The table below covers 11 single layers. For each one it gives the band gap and in-plane Young's modulus as I computed them with PBE+D3(BJ) in CP2K.

| crystal | band gap (eV) | in-plane Young's modulus (N/m) |
|---|---|---|
| C | 0.000 | 348 |
| BN | 4.649 | 277 |
| BP | 0.892 | 139 |
| BAs | 0.759 | 118 |
| GeSnC2 | 1.789 | 117 |
| GeSn3C4 | 1.402 | 107 |
| SnC | 1.216 | 100 |
| Si | 0.000 | 73 |
| Bi2Se3 | 0.911 | 65 |
| SiPbAs2 | 0.262 | 61 |
| SnPbAs2 | 0.714 | 54 |

For these entries the band gap and the in-plane Young's modulus look unrelated, at least without a clear trend one way or the other. Taking only the 3 crystals that contain boron, the average band gap is 2.100 eV. The remaining crystals average 0.787 eV.